Each of the 13 crystals of the Cu3Au type in the table has its longitudinal speed of sound, elastic constant C44 and lattice parameter a listed, as calculated with MACE-MPA-0 in MACE 0.3.16.

```
crystal	longitudinal speed of sound (km/s)	C44 (GPa)	a (Å)
Co3Ag	5.3	108.03	3.697
VRu3	6.2	148.40	3.807
Rh3Mo	6.7	194.00	3.862
GaIr3	4.9	141.80	3.882
TaRu3	5.6	151.52	3.918
NbRu3	5.9	121.64	3.921
PtW3	4.7	106.79	3.977
CdPt3	3.8	77.83	4.039
Al3In	4.1	14.45	4.224
Zr3Al	5.5	78.53	4.379
ScZr3	4.5	53.52	4.524
LuIn3	3.2	34.95	4.598
SrSn3	3.1	23.82	4.876
```

Crystals with a higher elastic constant C44 mostly have a higher longitudinal speed of sound as well. An exception appears with GaIr3 (elastic constant C44 141.80 GPa, longitudinal speed of sound 4.9 km/s) and Zr3Al (elastic constant C44 78.53 GPa, longitudinal speed of sound 5.5 km/s): the crystal with the higher elastic constant C44, GaIr3, has the lower longitudinal speed of sound. Rh3Mo tops the table in elastic constant C44 with 194.00 GPa, while Al3In comes last with 14.45 GPa.